We compute the density of states near the Fermi level and defect formation energy of 17 point defects in crystals that contain tungsten with rVV10, using the unnamed plane-wave code, and collect the results in the table.

```
crystal     crystal structure                                                     defect  DOS within 0.4 eV of the Fermi level (states/eV per atom)  defect formation energy (eV)
NbWSeS3                    Cm  Nb-on-W antisite (next to 3 S and 3 Se), cell of 24 atoms                                                       0.54                          −0.8
WMoTe4                 P2_1/m                           O interstitial, cell of 25 atoms                                                       0.41                          −0.7
NbWSe4                  P-6m2                           H interstitial, cell of 25 atoms                                                       0.31                          −0.6
TaWMo2S8                 Pmm2          Ta-on-Mo antisite (site 1 of 2), cell of 24 atoms                                                       0.32                          −0.4
WSnTeSeS2                P3m1                               Se vacancy, cell of 23 atoms                                                       0.29                           0.1
W2Mo2Te7Se                 Pm   W vacancy (next to 1 Se, 5 Te and 2 W), cell of 23 atoms                                                       0.48                           1.1
HfWSe2S2                 P3m1                Se vacancy (next to 3 Hf), cell of 23 atoms                                                       0.24                           1.9
VWTe2Se2                P-6m2                          Se interstitial, cell of 25 atoms                                                       0.41                           1.9
TaWSe2S2                 P3m1                Se vacancy (next to 3 Ta), cell of 23 atoms                                                       0.22                           2.2
TiWMo2Te8                Imm2                               Mo vacancy, cell of 23 atoms                                                       0.65                           2.5
TaW3Te4Se4               P3m1                 Se vacancy (site 3 of 4), cell of 35 atoms                                                       0.38                           3.0
WMo3Te6Se2                  –    W-on-Te antisite (site 5 of 6), sheet, cell of 24 atoms                                                       0.32                           3.9
NbW3Se8                 P-6m2                  W vacancy (site 2 of 2), cell of 35 atoms                                                       0.50                           4.2
NbWTeSe3                 P3m1           W-on-Se antisite (site 1 of 3), cell of 24 atoms                                                       0.64                           5.0
TaWSeS3                  P3m1           S-on-Ta antisite (next to 6 S), cell of 36 atoms                                                       0.28                           5.0
NbW2MoS8                P-6m2                          S-on-W antisite, cell of 36 atoms                                                       0.30                           5.6
TaWMoS6                  P3m1                          S-on-W antisite, cell of 36 atoms                                                       0.36                           5.7
```

The density of states near the Fermi level ranges from 0.22 states/eV per atom for the Se vacancy in TaWSe2S2 to 0.65 states/eV per atom for the Mo vacancy in TiWMo2Te8. We find no clear link between the density of states near the Fermi level and the defect formation energy in this set. Averaged over the 8 crystals that contain sulfur, the density of states near the Fermi level comes to 0.32 states/eV per atom, against 0.46 states/eV per atom for the rest. Each defect is neutral, and its energy counts atoms exchanged with the pure elements.